**Bulk modulus, mean nearest-neighbour distance, maximum zone-centre phonon frequency without LO shift and shear modulus in crystals of three elements**

Calculated with SevenNet-0 in SevenNet: bulk modulus, mean nearest-neighbour distance, maximum zone-centre phonon frequency without LO shift and shear modulus of 15 crystals of three elements.

| crystal | structure | bulk modulus (GPa) | mean nearest-neighbour distance (Å) | max. phonon at Γ, no LO shift (cm⁻¹) | shear modulus (GPa) |
|---|---|---|---|---|---|
| BeWO4 | F-43m | 77 | 1.655 | 1033.8 | 25.3 |
| TaMoC2 | P-3m1 | 303 | 2.243 | 630.4 | 113.3 |
| TaNbC | R3m | 235 | 2.194 | 564.0 | 66.5 |
| Mg2Cu3O5 | Imm2 | 76 | 1.974 | 512.3 | 18.4 |
| TiNbO4 | P2_1/c | 250 | 2.026 | 506.8 | 80.6 |
| LaGdO3 | P3m1 | 117 | 2.367 | 447.4 | 28.7 |
| Pt4Si3Ge3 | Pm | 107 | 2.440 | 367.3 | 18.5 |
| Zr3HfS8 | Amm2 | 116 | 2.584 | 317.4 | 19.4 |
| Co3Ni3Mo2 | P4mm | 249 | 2.527 | 251.7 | 75.0 |
| FeAuSe2 | R3m | 36 | 2.395 | 223.8 | 10.3 |
| Ga5SbAs4 | R3m | 52 | 2.500 | 217.0 | 21.5 |
| GaIn3As4 | P-43m | 46 | 2.582 | 200.3 | 20.1 |
| MgPdTe4 | P2_1/c | 42 | 2.792 | 188.7 | 7.7 |
| AuPdSn8 | C222 | 49 | 2.838 | 125.2 | 7.8 |
| LuZrHf2 | Pmm2 | 86 | 3.173 | 115.6 | 10.3 |

The table shows a tendency: a higher maximum zone-centre phonon frequency without LO shift goes mostly with a smaller mean nearest-neighbour distance. Zr3HfS8 and Ga5SbAs4 go against this. Zr3HfS8 has the higher maximum zone-centre phonon frequency without LO shift (317.4 cm⁻¹ against 217.0 cm⁻¹), yet its mean nearest-neighbour distance is larger: 2.584 Å against 2.500 Å. LuZrHf2 has the largest mean nearest-neighbour distance in the table, 3.173 Å. BeWO4 has the smallest, 1.655 Å.